## Mean nearest-neighbour distance and density for a set of crystals of space group P-62m

We report here the mean nearest-neighbour distance and density of 14 crystals of space group P-62m, each calculated with r2SCAN+SOC in the unnamed code.

```
crystal  mean nearest-neighbour distance (Å)  density (g/cm³)
AlAu5                                 2.8286           16.602
Pt2Si                                 2.4074           15.916
TaN                                   2.0807           14.267
TaC                                   2.1583           13.234
PdPtSi                                2.4362           12.679
Rh5Mo                                 2.6761           12.131
Pd5Mo                                 2.7348           11.714
LaInPt                                2.9545           10.386
LaInAu                                3.0121            9.873
AlAg5                                 2.8393            9.314
AlCu5                                 2.5541            8.055
BaLiP                                 3.0352            3.736
BaNaP                                 3.1257            3.719
NaSrP                                 3.0119            3.092
```

With few exceptions, the mean nearest-neighbour distance is smaller where the density is higher. Exceptions do occur. AlAu5 has a higher density than PdPtSi (16.602 g/cm³ against 12.679 g/cm³), yet its mean nearest-neighbour distance is larger (2.8286 Å against 2.4362 Å). At 16.602 g/cm³, the density of AlAu5 is the highest in the table. That of NaSrP, 3.092 g/cm³, is the lowest. Down the group, the density increases monotonically (AlCu5 8.055 g/cm³, AlAg5 9.314 g/cm³, AlAu5 16.602 g/cm³).